Results for crystals of space group Amm2: mean nearest-neighbour distance, transverse speed of sound and band gap

Listed below are the mean nearest-neighbour distance, transverse speed of sound and band gap of 18 crystals of space group Amm2, as calculated with r2SCAN in VASP.

| crystal | mean nearest-neighbour distance (Å) | transverse speed of sound (km/s) | band gap (eV) |
|---|---|---|---|
| GaIn3Sb4 | 2.754 | 2.070 | 0.0 |
| Al3GaSb4 | 2.670 | 2.708 | 0.8 |
| In4As3P | 2.604 | 2.381 | 0.3 |
| Mg4AsBrCl4 | 2.505 | 2.113 | 3.0 |
| AlIn3SbP3 | 2.498 | 2.710 | 0.7 |
| Si5Sn3 | 2.474 | 3.243 | 0.0 |
| Si5GeSn2 | 2.425 | 3.619 | 0.3 |
| Al4As3P | 2.416 | 3.716 | 1.6 |
| Ga4As3P | 2.409 | 3.154 | 1.2 |
| AlGa3SbP3 | 2.401 | 3.371 | 0.4 |
| Si5Ge2Sn | 2.400 | 3.902 | 0.4 |
| Si7Sn | 2.381 | 4.464 | 0.4 |
| AlB3P4 | 2.026 | 6.247 | 0.7 |
| AlIn3O4 | 2.010 | 2.333 | 1.8 |
| B4SbP3 | 1.991 | 5.852 | 0.6 |
| ZrPN3 | 1.730 | 4.102 | 1.0 |
| HfPN3 | 1.723 | 3.490 | 1.2 |
| TiPN3 | 1.694 | 4.477 | 0.9 |

The mean nearest-neighbour distance and the transverse speed of sound tend to move in opposite directions: where the mean nearest-neighbour distance is larger, the transverse speed of sound is usually lower. An exception: Si5GeSn2 has a mean nearest-neighbour distance of 2.425 Å and AlIn3O4 one of 2.010 Å, so the mean nearest-neighbour distance of Si5GeSn2 is larger. Even so, the transverse speed of sound of Si5GeSn2 (3.619 km/s) is higher than that of AlIn3O4 (2.333 km/s). Likewise, Si7Sn does not follow the tendency when set beside HfPN3. Its mean nearest-neighbour distance (2.381 Å) is larger than that of HfPN3 (1.723 Å), while its transverse speed of sound (4.464 km/s) is higher than that of HfPN3 (3.490 km/s). The highest transverse speed of sound in the table belongs to AlB3P4, with 6.247 km/s, and the lowest to GaIn3Sb4, with 2.070 km/s.